We calculate the change in volume per atom and gap between filled and empty levels of 10 sulfur-doped crystals with r2SCAN+D3(BJ), running the unnamed code, and collect the results in this table.

```
crystal,crystal structure,defect,change in volume (%),gap between filled and empty levels (eV)
SrTiO3,I4/mcm,"S-doped, cell of 40 atoms",3.3,1.968
ScAlGa4N6,Cm,"S-doped, cell of 36 atoms",3.7,0.000
CdSe,rock salt,"S-doped, cell of 54 atoms",-0.4,0.041
BiI,P-1,"S-doped, cell of 32 atoms",-2.3,0.000
Si3N4,P6_3/m,"S-doped, cell of 42 atoms",2.7,0.000
SbAs3Te6,P2_1/m,"S-doped, cell of 40 atoms",-0.6,0.000
InCuTe2,I-42d,"S-doped, cell of 32 atoms",-2.1,0.424
Sb2Te2Se,R-3m,"S-doped, cell of 35 atoms",-1.1,0.272
Al7GaP8,Pm,"S-doped, cell of 32 atoms",0.0,0.000
SrSiO3,cubic perovskite,"S-doped, cell of 40 atoms",8.4,3.081
```

The table's largest change in volume per atom belongs to S-doped SrSiO3 (8.4 %), its smallest to S-doped BiI (-2.3 %). We see no clear link between the gap between filled and empty levels and the change in volume per atom across this table. For the 3 crystals that contain tellurium, the change in volume per atom averages -1.3 %, compared with 2.2 % for the rest.